## Surface energy and mean nearest-neighbour distance of films with (001) faces: calculated values

For 9 films with (001) faces I computed the surface energy and mean nearest-neighbour distance with PBEsol in the unnamed plane-wave code. The table gives the results.

```
crystal        crystal structure    film  surface energy (J/m²)  mean nearest-neighbour distance (Å)
Ta2VC3(001)                 Immm   9.2 Å                  3.808                                 2.11
CoNiSiGe(001)               P2_1   4.5 Å                  1.395                                 2.32
Fe2As(001)                P4/nmm  17.3 Å                  1.061                                 2.37
HfSe2(001)                P2_1/c   9.7 Å                  0.742                                 2.55
Mg2ZnSi2(001)               P2/c  13.3 Å                  0.828                                 2.56
BaO(001)               rock salt   8.2 Å                  0.399                                 2.66
InP(001)               rock salt  10.9 Å                  0.454                                 2.68
YbTe(001)              rock salt  15.6 Å                  0.450                                 3.04
LaSb(001)              rock salt   9.8 Å                  0.578                                 3.18
```

The surface energy ranges from 0.399 J/m² for BaO(001) to 3.808 J/m² for Ta2VC3(001). As a tendency, the crystals whose surface energy is higher have a smaller mean nearest-neighbour distance. An exception to this tendency: LaSb(001) has a surface energy of 0.578 J/m², above the 0.399 J/m² of BaO(001), but its mean nearest-neighbour distance (3.18 Å) is larger than that of BaO(001) (2.66 Å).